Each row is one of 8 crystals of the Cu3Au type, and the columns give the lattice parameter a and density. The numbers are calculated, using WC as implemented in SIESTA.

```
crystal,a (Å),density (g/cm³)
ScPd3,3.947,9.84
LaSn3,4.760,7.62
Cu3Au,3.719,12.52
LiAu3,4.001,15.50
Mn3Ge,3.611,8.37
FePt3,3.867,18.41
YPd3,4.065,10.09
LaPd3,4.170,10.49
```

If you scan the lattice parameter a column, the top value belongs to LaSn3 with 4.760 Å and the bottom value to Mn3Ge with 3.611 Å. The density and the lattice parameter a seem unrelated for these crystals, at least in any way the table makes clear.